**Table of density of states near the Fermi level, mean nearest-neighbour distance, maximum atomic spin moment and density for crystals that contain oxygen**

For 7 crystals that contain oxygen, the density of states near the Fermi level, mean nearest-neighbour distance, maximum atomic spin moment and density were computed with PBEsol, using Quantum ESPRESSO 7.5. The results are given in the table.

```
crystal	structure	DOS within 0.2 eV of the Fermi level (states/eV per atom)	mean nearest-neighbour distance (Å)	max. spin moment of an atom (μB)	density (g/cm³)
MnO2	Pnnm	0.2	1.8659	2.160	5.343
BaSrZrVO6	F-43m	0.3	2.1239	0.712	5.970
VSnO4	Cmmm	0.3	1.9413	0.796	5.910
TiNbO4	I-4m2	0.6	1.9883	0.296	4.669
Li2AlNiO4	C2/m	0.3	1.9384	0.739	4.161
LaCoAsO	P4/nmm	0.3	2.3274	0.505	7.194
TiGaO3	R3c	0.6	1.9440	0.652	5.394
```

The maximum atomic spin moment and the mean nearest-neighbour distance tend to move in opposite directions here: a larger maximum atomic spin moment usually comes with a smaller mean nearest-neighbour distance. Compare BaSrZrVO6 with TiNbO4. Although BaSrZrVO6 has the larger maximum atomic spin moment (0.712 μB versus 0.296 μB), its mean nearest-neighbour distance of 2.1239 Å is larger than the 1.9883 Å of TiNbO4. Of all the crystals listed, MnO2 has the largest maximum atomic spin moment, at 2.160 μB. The smallest value belongs to TiNbO4, at 0.296 μB.